The table lists the volume per atom and density of 9 crystals of space group C2/m that contain oxygen, calculated at the SevenNet-0 level with SevenNet 0.13.0. The mean atomic mass is not a computed quantity but follows directly from the chemical formula.

\begin{tabular}{lrrr}
\hline
crystal & volume per atom (Å³) & density (g/cm³) & mean atomic mass (u) \\
\hline
Na3LiH8Cl4O4 & 13.707 & 1.755 & 14 \\
KCrO2 & 12.697 & 4.025 & 31 \\
LiCrO2 & 9.235 & 4.088 & 23 \\
NaCrO2 & 10.779 & 4.120 & 27 \\
Na2VNiO4 & 10.604 & 4.299 & 27 \\
Mg5Cu2O7 & 9.586 & 4.462 & 26 \\
Li3Co2CuO6 & 8.533 & 4.836 & 25 \\
Li5ReO6 & 9.023 & 4.860 & 26 \\
ZnNi4O5 & 9.582 & 6.588 & 38 \\
\hline
\end{tabular}

- The largest volume per atom in the table, 13.707 Å³, belongs to Na3LiH8Cl4O4, and the smallest, 8.533 Å³, to Li3Co2CuO6.
- The volume per atom generally runs counter to the density, being smaller in crystals whose density is higher.
- A counterexample is given by Na2VNiO4 and LiCrO2. With a density of 4.299 g/cm³, Na2VNiO4 exceeds LiCrO2 (4.088 g/cm³) in this respect, but its volume per atom, 10.604 Å³, is larger than the 9.235 Å³ found for LiCrO2.
- Although Na2VNiO4 has the larger volume per atom, it is the denser of the two because its atoms are heavier on average, with a mean atomic mass of 27 u compared with 23 u for LiCrO2.